Here we summarize WC calculations in Quantum ESPRESSO of the minimum direct gaps for 10 crystals that contain niobium. We took the structures as relaxed with PBE and did not relax them again. Unlike the other columns, the mean atomic mass is taken from the formula rather than calculated.

```
crystal,mean atomic mass (u),minimum direct gap (eV)
KNaNbVO6 (Pmmm),30.2,0.6
ScNbO4 (Cmmm),33.6,2.2
NbAlO4 (P-4m2),30.6,2.2
LaNbO4 (P-4m2),49.3,2.1
Ba2LuNbO6 (Fm-3m),63.9,2.9
NbAsO4 (Cmcm),38.6,1.4
YNbO4 (Cmmm),41.0,2.4
NbSbO5 (Cc),42.1,2.1
Ba2LaNbO6 (Fm-3m),60.2,3.0
LaLuNb2O8 (C2),52.3,3.7
```

Crystals with a larger minimum direct gap mostly have a higher mean atomic mass as well, though the trend is not strict. One exception is ScNbO4, with a minimum direct gap of 2.2 eV and a mean atomic mass of 33.6 u, compared with LaNbO4, with a minimum direct gap of 2.1 eV and a mean atomic mass of 49.3 u. Its minimum direct gap is larger, but its mean atomic mass is lower.